### Poisson's ratio, Young's modulus, maximum zone-centre phonon frequency without LO shift and density of states near the Fermi level across crystals of two elements

For 9 crystals of two elements I calculated the Poisson's ratio, Young's modulus, maximum zone-centre phonon frequency without LO shift and density of states near the Fermi level with rev-vdW-DF2, using CP2K. The results are in the table below.

```
crystal             Poisson's ratio  Young's modulus (GPa)  max. phonon at Γ, no LO shift (cm⁻¹)  DOS within 0.2 eV of the Fermi level (states/eV per atom)
Ge3C (R3m)                    0.241                    124                                585.11                                                      0.143
NbN (WC type)                 0.226                    526                                536.81                                                      0.119
GaRu (CsCl type)              0.308                    237                                207.18                                                      0.963
AgPt3 (Cu3Au type)            0.355                    189                                202.87                                                      0.915
InIr3 (Cu3Au type)            0.346                    239                                201.69                                                      1.067
RuBi2 (Pnnm)                  0.252                    135                                196.27                                                      0.293
GaIr3 (Cu3Au type)            0.361                    237                                194.56                                                      1.162
YCd3 (Fm-3m)                  0.333                     60                                152.45                                                      0.337
CsSr4 (R-3m)                  0.257                     13                                 91.68                                                      1.266
```

Poisson's ratio ranges from 0.226 for NbN up to 0.361 for GaIr3. Where the Poisson's ratio is higher, the density of states near the Fermi level is usually higher too. AgPt3 does not fit the trend. Compared with CsSr4, its Poisson's ratio is higher (0.355 against 0.257), while its density of states near the Fermi level is lower (0.915 states/eV per atom against 1.266 states/eV per atom). For RuBi2 the Poisson's ratio is 0.252 and for CsSr4 it is 0.257, nearly the same, while the density of states near the Fermi level is 0.293 states/eV per atom for RuBi2 and 1.266 states/eV per atom for CsSr4.